The mean nearest-neighbour distance and density of crystals of space group Cm

For 16 crystals of space group Cm, the mean nearest-neighbour distance and density were calculated with PBEsol in VASP. The values are collected in the following table. Unlike the other columns, the mean atomic mass is obtained from the formula rather than from the calculations.

```
crystal        mean nearest-neighbour distance (Å)  density (g/cm³)  mean atomic mass (u)
Si6GeC3                                     1.8984             3.26                 27.72
Lu2TaAsO8                                   1.9283             8.55                 61.15
Y3Al2InN6                                   2.0589             5.04                 43.30
ZrHf5N6O3                                   2.1018            10.57                 74.38
AlGa5P4N2                                   2.1297             4.33                 43.96
CuAgSi4P6                                   2.2459             3.53                 39.13
CoNiPt2Ir4Si8                               2.3485            11.31                 93.83
Al4SbP3                                     2.3983             2.99                 40.33
Si5Ge6Pb                                    2.4154             4.79                 65.28
TaNbWP3                                     2.4774            10.12                 91.77
Ga2In4As3P3                                 2.4898             5.10                 76.37
Ni3AgSn2Sb                                  2.5268             9.03                 91.88
Al6Sb5As                                    2.6021             4.15                 70.47
Al3In3Sb4As2                                2.6250             4.98                 88.52
Sc2Al2GaSb5                                 2.6937             4.38                 82.24
Ca4I5Br3                                    2.9648             3.85                 86.21
```

With 11.31 g/cm³, the density of CoNiPt2Ir4Si8 is the highest in the table. That of Al4SbP3, 2.99 g/cm³, is the lowest. The mean atomic mass and the density tend to rise together: where the mean atomic mass is higher, the density is mostly higher too. One counterexample is Ca4I5Br3, whose mean atomic mass of 86.21 u is higher than that of Lu2TaAsO8 (61.15 u). Its density of 3.85 g/cm³ is nevertheless lower than the 8.55 g/cm³ found for Lu2TaAsO8. Ca4I5Br3 is less dense than Lu2TaAsO8 even though its atoms are heavier. The reason is that they occupy more room, 37.141 Å³ per atom against 11.872 Å³ for Lu2TaAsO8. The 6 crystals that contain aluminium have a mean density of 4.31 g/cm³, while the others average 7.01 g/cm³.